# Minimum direct gaps for a set of crystals of space group Pnma

The minimum direct gaps of 12 crystals of space group Pnma were calculated with PBE in Quantum ESPRESSO, and the results are collected in the following table. The crystal structures used here had previously been relaxed with PBEsol. The mean atomic mass listed in the table is obtained from the formula and does not depend on the calculations.

<table>
<tr><th>crystal</th><th>minimum direct gap (eV)</th><th>mean atomic mass (u)</th></tr>
<tr><td>BiSbSe3</td><td>0.89</td><td>114</td></tr>
<tr><td>BaZrS3</td><td>0.99</td><td>65</td></tr>
<tr><td>LiMgN</td><td>2.39</td><td>15</td></tr>
<tr><td>MgGeO3</td><td>3.17</td><td>29</td></tr>
<tr><td>BaH2</td><td>3.33</td><td>46</td></tr>
<tr><td>PbCO3</td><td>3.43</td><td>53</td></tr>
<tr><td>CdSeO3</td><td>3.49</td><td>48</td></tr>
<tr><td>CaH2</td><td>3.72</td><td>14</td></tr>
<tr><td>SrZrO3</td><td>3.84</td><td>45</td></tr>
<tr><td>SrH2</td><td>3.86</td><td>30</td></tr>
<tr><td>PbCl2</td><td>4.02</td><td>93</td></tr>
<tr><td>YAlO3</td><td>5.79</td><td>33</td></tr>
</table>

Within this set, the minimum direct gap gives no useful indication of the mean atomic mass. The 5 crystals that contain oxygen have a mean minimum direct gap of 3.94 eV, compared with 2.74 eV for the others. No crystal in the table exceeds the minimum direct gap of YAlO3 (5.79 eV), and none falls below that of BiSbSe3 (0.89 eV). Down the group, the minimum direct gap does not change monotonically: CaH2 3.72 eV, SrH2 3.86 eV, BaH2 3.33 eV.